## A table of density, formation energy and volume per atom for crystals with the Heusler structure

This table gives calculated density, formation energy and volume per atom for 12 crystals with the Heusler structure. The calculations used SCAN and were run in GPAW. Mean atomic masses were taken from the formulas rather than calculated.

| crystal | density (g/cm³) | formation energy (eV/atom) | volume per atom (Å³) | mean atomic mass (u) |
|---|---|---|---|---|
| TaPtRu2 | 16.1 | −0.1181 | 14.88 | 145 |
| Al2PtIr | 13.5 | −1.0994 | 13.55 | 110 |
| TiTaRu2 | 12.0 | −0.6818 | 14.93 | 108 |
| TaAlRu2 | 11.9 | −0.9317 | 14.36 | 103 |
| ZrCu2Au | 11.5 | −0.3834 | 15.02 | 104 |
| ZrCu2Hg | 11.1 | −0.2192 | 15.73 | 105 |
| CdAg2Ge | 9.1 | 0.1484 | 18.33 | 100 |
| ZrCu2Ag | 8.9 | −0.1161 | 15.27 | 82 |
| ZnAg2Ge | 8.8 | 0.1885 | 16.71 | 88 |
| ZrCdCu2 | 8.7 | −0.2268 | 15.79 | 83 |
| LiAg2Ge | 7.8 | −0.1723 | 15.81 | 74 |
| ZrAlCu2 | 6.9 | −0.4630 | 14.79 | 61 |

The formation energy is highest for ZnAg2Ge (0.1885 eV/atom) and lowest for Al2PtIr (−1.0994 eV/atom). There is a clear tendency here. Where the formation energy is higher, the volume per atom is usually larger too. The tendency does not hold for TaPtRu2 and ZrCdCu2. With −0.1181 eV/atom, TaPtRu2 has a higher formation energy than ZrCdCu2 (−0.2268 eV/atom), while its volume per atom, 14.88 Å³, is smaller than that of ZrCdCu2 (15.79 Å³). The mean formation energy is −0.8314 eV/atom among the 3 crystals that contain aluminium and −0.1756 eV/atom among the others.